For 12 crystals of space group P-4m2, the mean nearest-neighbour distance and band gap below were calculated with r2SCAN in the unnamed plane-wave code.

```
crystal       mean nearest-neighbour distance (Å)  band gap (eV)
HfSi3O8                                      1.64           5.25
Be2SeS                                       2.15           2.98
Y2O3                                         2.26           2.08
ZnCdTe2                                      2.71           1.35
MgZn2PbTe4                                   2.75           1.06
Li2CuAgS2                                    2.48           0.56
YScPt2Bi2                                    2.84           0.00
Hf2In3Au3                                    3.01           0.00
Zr2In3Au3                                    3.02           0.00
Ni2RuSi3                                     2.33           0.00
Hf2SiGeSe2                                   2.70           0.00
Ba3Ca3GaBiO2                                 2.71           0.00
```

Crystals with a larger mean nearest-neighbour distance mostly have a smaller band gap. The tendency does not hold for MgZn2PbTe4 against Ni2RuSi3. With a mean nearest-neighbour distance of 2.75 Å against 2.33 Å, MgZn2PbTe4 still has a band gap of 1.06 eV, which is larger than the 0.00 eV of Ni2RuSi3. Zr2In3Au3 has the largest mean nearest-neighbour distance in the table, 3.02 Å. HfSi3O8 has the smallest mean nearest-neighbour distance, 1.64 Å.